The values in the following table, the elastic constant C12, band gap and elastic constant C13 of 8 crystals of space group R3m that contain tellurium, were obtained from PBEsol calculations in the unnamed code.

\begin{tabular}{lrrr}
\hline
crystal & C12 (GPa) & band gap (eV) & C13 (GPa) \\
\hline
MgTe & 30.21 & 2.372 & 26 \\
Mg4ZnCd3Te8 & 30.51 & 1.264 & 27 \\
Mg4Zn3CdTe8 & 30.09 & 1.273 & 27 \\
HgCdTe2 & 32.44 & 0.000 & 28 \\
Zn5Cd2Te7 & 34.55 & 0.832 & 28 \\
HgZnTe2 & 32.18 & 0.000 & 30 \\
Al2TeC & 34.57 & 0.000 & 35 \\
Zn4CdTeSe4 & 40.42 & 0.000 & 36 \\
\hline
\end{tabular}

A mean band gap of 1.636 eV belongs to the 3 crystals that contain magnesium, and one of 0.166 eV to all the others. The elastic constant C13 and the band gap largely run against each other: a higher elastic constant C13 usually comes with a smaller band gap.